**Results for crystals of space group I-4m2 that contain arsenic: lattice parameter a and density**

The table gives lattice parameter a and density of 11 crystals of space group I-4m2 that contain arsenic. These are calculated values, obtained with SCAN in VASP. Mean atomic mass comes from the chemical formula, not from the calculations.

```
crystal,a (Å),mean atomic mass (u),density (g/cm³)
In5As2N3,3.87,76.60,6.374
In3Sb2As,4.52,110.48,5.655
In5Sb3As2,4.51,108.92,5.629
GaIn2As3,4.20,87.35,5.511
In5As2P3,4.22,81.69,5.105
AlIn2As3,4.20,80.23,5.080
Al2InAs3,4.10,65.59,4.452
Al2GaAs3,4.01,58.08,4.231
Al3Sb2As,4.25,66.56,4.081
Al2GaAsP2,3.91,43.43,3.416
Al2BAsP2,3.65,33.61,3.101
```

- The lattice parameter a of In3Sb2As is the largest in the set (4.52 Å). The lattice parameter a of Al2BAsP2 is the smallest (3.65 Å).
- Sorting by lattice parameter a roughly sorts by mean atomic mass too. A larger lattice parameter a mostly means a higher mean atomic mass.
- Compare Al3Sb2As and GaIn2As3. Lattice parameter a: 4.25 Å and 4.20 Å. Mean atomic mass: 66.56 u and 87.35 u. So Al3Sb2As has the larger lattice parameter a but the lower mean atomic mass.
- Mean lattice parameter a: 4.43 Å for the 3 crystals that contain antimony, 4.02 Å for the rest.